The table below gives the formation energy, density and effective electron mass of 10 crystals of three elements, as calculated with r2SCAN in VASP 6.6.1. The mean atomic mass in the table was not calculated but follows from the formula of each crystal.

<table>
<tr><th>crystal</th><th>formation energy (eV/atom)</th><th>mean atomic mass (u)</th><th>density (g/cm³)</th><th>electron mass (mₑ)</th></tr>
<tr><td>K2TeI6 (Fm-3m)</td><td>-0.9887</td><td>107.5</td><td>4.0</td><td>0.275</td></tr>
<tr><td>Cd4TeSe3 (Cm)</td><td>-0.6918</td><td>101.8</td><td>5.6</td><td>0.089</td></tr>
<tr><td>AlGa3Sb4 (P3m1)</td><td>-0.2205</td><td>90.4</td><td>5.2</td><td>0.052</td></tr>
<tr><td>In2AsP (P-4m2)</td><td>-0.3769</td><td>83.9</td><td>5.1</td><td>0.038</td></tr>
<tr><td>Sr3AsBr3 (Pm-3m)</td><td>-2.1920</td><td>82.5</td><td>3.9</td><td>0.407</td></tr>
<tr><td>Ba2MgO3 (P-3m1)</td><td>-2.5691</td><td>57.8</td><td>5.7</td><td>0.579</td></tr>
<tr><td>GaBAs2 (P-4m2)</td><td>-0.0891</td><td>57.6</td><td>5.3</td><td>0.250</td></tr>
<tr><td>B5Sb2P3 (R3m)</td><td>0.0024</td><td>39.0</td><td>4.6</td><td>0.314</td></tr>
<tr><td>Rb3NaH4 (Fmm2)</td><td>-0.2264</td><td>35.4</td><td>2.4</td><td>0.541</td></tr>
<tr><td>TiGeO4 (P-42_1m)</td><td>-2.5720</td><td>30.7</td><td>5.2</td><td>1.494</td></tr>
</table>

When the crystals are compared by density and by formation energy, no clear connection between the two is found. The highest density in the table is found for Ba2MgO3 (5.7 g/cm³), and the lowest for Rb3NaH4 (2.4 g/cm³). A clear difference in formation energy (-0.3769 eV/atom against -2.5720 eV/atom) is found between In2AsP and TiGeO4, even though their densities (5.1 g/cm³ and 5.2 g/cm³) are close.